# Computed density, transverse speed of sound and formation energy across crystals of four elements

Below are 9 crystals of four elements with their density, transverse speed of sound and formation energy, as calculated in MACE with MACE-MPA-0+D3(BJ).

```
crystal     structure  density (g/cm³)  transverse speed of sound (km/s)  formation energy (eV/atom)
LiCuAg6O4          C2             7.68                               1.6                      -0.426
Zn3Cd2HgS6       P3m1             5.03                               2.0                      -0.662
Cd2SiSnO6          R3             6.55                               2.7                      -1.911
Li4Sn2SO5          Cm             3.95                               2.5                      -1.779
Zn2Al3GaO8       R-3m             4.93                               4.3                      -2.623
La2AlGaO6         R-3             6.85                               3.7                      -3.262
Sr2HfGeO6       Fm-3m             7.00                               3.9                      -3.106
Y2TaNbO8           P2             6.44                               3.2                      -3.398
Sc3Zn2GaO8       R-3m             4.70                               3.9                      -2.814
```

On the whole, the formation energy and the transverse speed of sound move in opposite directions: a higher formation energy tends to come with a lower transverse speed of sound. Zn2Al3GaO8 and Y2TaNbO8 do not follow this. The formation energy of Zn2Al3GaO8 is higher (-2.623 eV/atom versus -3.398 eV/atom), but its transverse speed of sound of 4.3 km/s is higher than the 3.2 km/s of Y2TaNbO8.

Of all crystals in the table, Zn2Al3GaO8 has the highest transverse speed of sound (4.3 km/s) and LiCuAg6O4 the lowest transverse speed of sound (1.6 km/s). Averaged over the 3 crystals that contain gallium, the transverse speed of sound is 4.0 km/s. For the rest it is 2.6 km/s.